Below are 10 crystals of three elements. For each one the table gives the elastic constant C11 and volume per atom, as calculated with HISS in the unnamed code.

```
crystal         structure  C11 (GPa)  volume per atom (Å³)
LiGaSe2             I-42d      60.99                23.042
Mg2Sc6C             Fm-3m      98.66                21.900
Mg2Sc6N             Fm-3m     107.68                21.202
Cd2SeO              P-4m2     122.53                21.061
Y3InO               Pm-3m     148.27                21.636
TiAlAg2            P4/mmm     157.80                16.911
Ti3AsO2             P-3m1     160.15                11.624
LaCuO2           P6_3/mmc     172.44                18.023
In3BN4              P-43m     288.43                12.135
CaSiO3   cubic perovskite     416.61                 8.965
```

There is a general tendency for the elastic constant C11 to be lower in crystals whose volume per atom is larger. Exceptions exist. Take Y3InO: its volume per atom, 21.636 Å³, is larger than that of Mg2Sc6N, 21.202 Å³. Yet its elastic constant C11, 148.27 GPa, is higher than that of Mg2Sc6N, 107.68 GPa. At the top end of the elastic constant C11 range sits CaSiO3 with 416.61 GPa, and at the bottom end sits LiGaSe2 with 60.99 GPa.